Listed here are 9 crystals of space group P4/nmm with their elastic constant C33 and Young's modulus, all calculated with MACE-MPA-0 using MACE.

\begin{tabular}{lrr}
\hline
crystal & C33 (GPa) & Young's modulus (GPa) \\
\hline
NaZnP & 78.5 & 60 \\
NaLaSO & 100.1 & 78 \\
GdSeS & 142.4 & 95 \\
SrTiN2 & 203.7 & 110 \\
KLaGeO4 & 137.3 & 137 \\
Li2ZrSiO5 & 179.6 & 159 \\
TaPO5 & 165.1 & 173 \\
CrMoN & 384.4 & 242 \\
ZrHfN2 & 492.1 & 329 \\
\hline
\end{tabular}

The Young's moduli and elastic constants C33 broadly rise together: crystals with a higher Young's modulus mostly show a higher elastic constant C33. One departure from the tendency involves TaPO5 and SrTiN2. Although TaPO5 has the higher Young's modulus of the two, at 173 GPa against 110 GPa, its elastic constant C33 of 165.1 GPa is lower than the 203.7 GPa of SrTiN2. The 3 crystals that contain nitrogen have a mean Young's modulus of 227 GPa, against 117 GPa for the rest. Of the crystals listed, ZrHfN2 has the highest Young's modulus (329 GPa) and NaZnP the lowest Young's modulus (60 GPa).